Crystals that contain tungsten compared by formation energy and volume per atom

The table below gives the formation energy and volume per atom of 9 crystals that contain tungsten, calculated with LDA in GPAW 26.7.0.

```
crystal                   formation energy (eV/atom)  volume per atom (Å³)
ZrTiW2Si4 (Pmm2)                               −0.31                15.079
W3Mo (Fm-3m)                                   −0.01                15.267
CsRbW4O12 (F-43m)                              −2.52                14.746
WP2 (Cmc2_1)                                   −0.51                14.272
WSiGe2 (P-4m2)                                  0.94                21.515
WMo (Cmmm)                                     −0.01                15.190
LiWO3 (cubic perovskite)                       −2.41                11.154
TaV2W3 (Cmmm)                                  −0.06                14.713
NbV2W3 (Cmmm)                                  −0.06                14.679
```

Of all the crystals listed, WSiGe2 has the largest volume per atom (21.515 Å³) and LiWO3 the smallest (11.154 Å³). As a rule, the crystals with a larger volume per atom also have a higher formation energy, though the rule is not strict.

CsRbW4O12 and WP2 run against this: CsRbW4O12 has the larger volume per atom (14.746 Å³ against 14.272 Å³), yet its formation energy is lower (−2.52 eV/atom against −0.51 eV/atom). The volume per atom hardly differs between CsRbW4O12 (14.746 Å³) and NbV2W3 (14.679 Å³). The formation energy, on the other hand, does: −2.52 eV/atom against −0.06 eV/atom.